Computed mean nearest-neighbour distance, formation energy and density of crystals of space group F-43m

Calculated here with MACE-MPA-0 in MACE 0.3.16: mean nearest-neighbour distance, formation energy and density of 9 crystals of space group F-43m, one row per crystal. Unlike the other columns, the mean atomic mass was not obtained from the calculations. It follows from the formula.

```
crystal     mean nearest-neighbour distance (Å)  formation energy (eV/atom)  mean atomic mass (u)  density (g/cm³)
KBH4                                       1.50                      -0.467                     9            1.177
BaSiSO6                                    1.87                      -1.376                    33            4.876
KSrNbSbO6                                  2.21                      -2.332                    44            5.148
BaCaAlRuO6                                 2.10                      -2.373                    40            5.544
HgCdTe2                                    2.88                      -0.341                   142            6.392
KLaHfSnO6                                  2.22                      -2.790                    57            6.879
NbCo4W                                     2.49                      -0.063                    85           11.470
InAu4As                                    2.95                       0.110                   163           13.201
SmScIr4                                    2.81                      -0.725                   161           14.956
```

InAu4As has the largest mean nearest-neighbour distance of the set, 2.95 Å, while the smallest mean nearest-neighbour distance is that of KBH4, 1.50 Å. There is a general tendency for a larger mean nearest-neighbour distance to come with a higher mean atomic mass. Not every pair follows the tendency. The mean nearest-neighbour distance of HgCdTe2 is larger than that of SmScIr4 (2.88 Å versus 2.81 Å), while its mean atomic mass of 142 u is lower than the 161 u of SmScIr4.